For this report I calculated the maximum gap near the Fermi level and maximum atomic spin moment of 11 point defects in crystals that contain molybdenum, using HSE06 in the unnamed code, and the results are gathered in the table below. Prior to the calculations reported here, each structure was relaxed with r2SCAN.

```
crystal,crystal structure,defect,max. gap near the Fermi level (eV),max. spin moment of an atom (μB)
SrMoO4,I4_1/a,"K-doped, cell of 48 atoms",5.0,0.10
ZnMoO4,–,"Li-doped, sheet, cell of 36 atoms",4.0,0.24
CaMoO4,I4_1/a,"V-doped, cell of 48 atoms",3.8,0.25
Ba3MoO6,C2/m,"Lu-doped, cell of 40 atoms",2.6,0.31
MgMoO4,C2/m,"In-doped, cell of 24 atoms",3.8,0.41
Sr2ZnMoO6,I4/m,"O vacancy (6-fold site), cell of 29 atoms",2.0,0.51
Ba2CaMoO6,I4/m,"Ba vacancy, cell of 29 atoms",1.7,0.71
Na2MoO4,spinel,"Mo vacancy, cell of 27 atoms",3.0,1.39
NiMoO4,P2/c,"Ga-doped, cell of 24 atoms",2.2,1.73
MoBiF6,R-3,"Bi-on-Mo antisite, cell of 32 atoms",3.5,2.00
CoMoTeO6,–,"O vacancy (1-fold site), sheet, cell of 35 atoms",1.8,2.70
```

In most cases a larger maximum atomic spin moment goes with a smaller maximum gap near the Fermi level. The Bi-on-Mo antisite in MoBiF6 and the O vacancy in Sr2ZnMoO6 are a case where the tendency fails, since the Bi-on-Mo antisite in MoBiF6 has the larger maximum atomic spin moment (2.00 μB compared with 0.51 μB) but a maximum gap near the Fermi level that is larger (3.5 eV compared with 2.0 eV). Another case that does not fit is Ga-doped NiMoO4 against the Ba vacancy in Ba2CaMoO6. Although Ga-doped NiMoO4 has the larger maximum atomic spin moment, at 1.73 μB rather than 0.71 μB, its maximum gap near the Fermi level of 2.2 eV is larger than the 1.7 eV calculated for the Ba vacancy in Ba2CaMoO6. K-doped SrMoO4 comes out with the largest maximum gap near the Fermi level in the table, 5.0 eV, whilst the Ba vacancy in Ba2CaMoO6 has the smallest maximum gap near the Fermi level, 1.7 eV.